Mean nearest-neighbour distance, Fermi velocity and density of crystals of two elements

Using Quantum ESPRESSO 7.5 at the PBEsol level, we have calculated the mean nearest-neighbour distance, Fermi velocity and density of 8 crystals of two elements, and the table below sets them side by side.

\begin{tabular}{lrrrr}
\hline
crystal & structure & mean nearest-neighbour distance (Å) & mean Fermi velocity (×10⁵ m/s) & density (g/cm³) \\
\hline
TiIn & P4/mmm & 2.9619 & 3.7 & 7.3 \\
TeSe & P4/mmm & 2.9120 & 13.1 & 6.5 \\
Ti3Cu & Cu3Au type & 2.7692 & 1.6 & 5.7 \\
Al3Cu & Cmmm & 2.7183 & 10.3 & 4.1 \\
NbCo & CsCl type & 2.6337 & 3.0 & 9.0 \\
CuPt & Pmmn & 2.5560 & 3.6 & 16.1 \\
GaSb & R-3m & 2.5536 & 12.9 & 5.6 \\
TiH & P4\_2/mmc & 1.8493 & 2.5 & 4.2 \\
\hline
\end{tabular}

The mean nearest-neighbour distance ranges from 1.8493 Å for TiH up to 2.9619 Å for TiIn. The Fermi velocity does not appear to follow the mean nearest-neighbour distance in any clear way across this table. Although the mean nearest-neighbour distance of CuPt, 2.5560 Å, is close to that of GaSb, 2.5536 Å, the Fermi velocity of the two is clearly different: 3.6 ×10⁵ m/s against 12.9 ×10⁵ m/s.